### Computed maximum zone-centre phonon frequency without LO shift and volume per atom for crystals of four elements

I ran PET-OMAD-S calculations in UPET for 13 crystals of four elements, and the table below gives the maximum zone-centre phonon frequency without LO shift and volume per atom that came out of them.

| crystal | max. phonon at Γ, no LO shift (cm⁻¹) | volume per atom (Å³) |
|---|---|---|
| CsRbIBr (P4/mmm) | 82 | 48.567 |
| TlCd2AgSe4 (I-42m) | 189 | 28.258 |
| BaSrAlGa3 (P3m1) | 286 | 26.898 |
| KScTeS (Pmm2) | 315 | 35.719 |
| BeCdTeSe (Pmm2) | 467 | 24.763 |
| Zr2Nb2MoN5 (R3m) | 572 | 10.839 |
| Al5B2Sb2As5 (R3m) | 597 | 21.443 |
| Y2AlGaN4 (P2/m) | 605 | 11.502 |
| ZrHf3Ta2N6 (C2) | 650 | 11.063 |
| TaNb2WB4 (R3m) | 680 | 11.706 |
| Zr2TaGe2C (P3m1) | 710 | 18.818 |
| AlGa3In2N6 (P3m1) | 741 | 12.567 |
| Ta2WSi3C6 (P3m1) | 811 | 11.991 |

The maximum zone-centre phonon frequency without LO shift tends to move opposite to the volume per atom, in the sense that crystals whose volume per atom is larger mostly have a lower maximum zone-centre phonon frequency without LO shift. Zr2TaGe2C and Zr2Nb2MoN5 go against the trend. With a volume per atom of 18.818 Å³, Zr2TaGe2C lies above Zr2Nb2MoN5 at 10.839 Å³, while its maximum zone-centre phonon frequency without LO shift is higher, at 710 cm⁻¹ against 572 cm⁻¹.